Values of electron affinity, minimum direct gap and ionisation energy across sheets that contain tellurium

We ran LDA calculations in PySCF on 18 sheets that contain tellurium and collected their electron affinity, minimum direct gap and ionisation energy in the table below. The atomic positions and cell shapes used here were obtained earlier with PBE+D3(BJ).

```
crystal                               form  electron affinity (eV)  minimum direct gap (eV)  ionisation energy (eV)
Mo2TeS3                           2 layers                     4.9                    1.301                    5.91
Bi4Te3S3                      single layer                     5.3                    0.719                    5.75
BiSbTeSe2                     single layer                     4.9                    1.150                    5.70
BiSb3Te2Se4                   single layer                     4.9                    1.090                    5.66
Bi4Te4SeS                     single layer                     4.7                    1.230                    5.61
Bi2Te2Se              parallel, Te over Bi                     4.7                    0.684                    5.34
BiSbTe3                       single layer                     4.5                    0.995                    5.33
BiSb3Te4Se2                   single layer                     4.5                    1.000                    5.24
BiSbTe2Se             parallel, Te over Te                     4.7                    0.737                    5.22
Bi2Te3       parallel, Te over a deeper Te                     4.7                    0.579                    5.19
Bi2Sb2Te5Se                       3 layers                     4.8                    0.312                    5.10
Bi3SbTe6                          3 layers                     4.7                    0.376                    5.09
BiSb3Te6                          2 layers                     4.6                    0.458                    5.04
WMoTe4                        single layer                     3.8                    1.152                    4.92
Sb2Te3                            3 layers                     4.6                    0.274                    4.86
InTe                              3 layers                     4.2                    0.697                    4.77
W2TeSe3                           2 layers                     3.5                    1.302                    4.51
MoTeSe                            4 layers                     3.9                    1.332                    4.34
```

The minimum direct gap ranges from 0.274 eV for Sb2Te3 up to 1.332 eV for MoTeSe. In this table, the electron affinity and the minimum direct gap show no clear relation to each other. Split the table in two: the 3 crystals that contain molybdenum average 1.262 eV in minimum direct gap, and the rest average 0.774 eV.